Table of maximum atomic spin moment and density of states near the Fermi level for point defects in crystals that contain iron

6 point defects in crystals that contain iron were calculated with OFR2 in VASP 6.6.1. The table gives their maximum atomic spin moment and density of states near the Fermi level. The crystal structures had been relaxed with r2SCAN before these calculations.

| crystal | crystal structure | defect | max. spin moment of an atom (μB) | DOS within 0.4 eV of the Fermi level (states/eV per atom) |
|---|---|---|---|---|
| Fe5SiB2 | I4/mcm | Al-doped, cell of 32 atoms | 2.33 | 0.7 |
| FeCo2Si | Heusler | Ir-doped, cell of 32 atoms | 2.92 | 0.9 |
| FeNi3 | Cu3Au type | Pd-doped, cell of 32 atoms | 2.98 | 0.8 |
| Fe6Si | R-3m | Ru-doped, cell of 28 atoms | 2.45 | 0.8 |
| Fe | bcc | 3.12% Pd | 2.56 | 1.1 |
| FeGe2 | I4/mcm | Sb-doped, cell of 24 atoms | 1.61 | 0.5 |

Fe with 3.12% Pd has the highest density of states near the Fermi level in the table, 1.1 states/eV per atom, and Sb-doped FeGe2 the lowest, 0.5 states/eV per atom. As a rule, the entries with higher densities of states near the Fermi level also show larger maximum atomic spin moments. Counterexample: Fe with 3.12% Pd, density of states near the Fermi level 1.1 states/eV per atom, maximum atomic spin moment 2.56 μB, against Pd-doped FeNi3, density of states near the Fermi level 0.8 states/eV per atom, maximum atomic spin moment 2.98 μB. The density of states near the Fermi level is higher for Fe with 3.12% Pd, the maximum atomic spin moment smaller.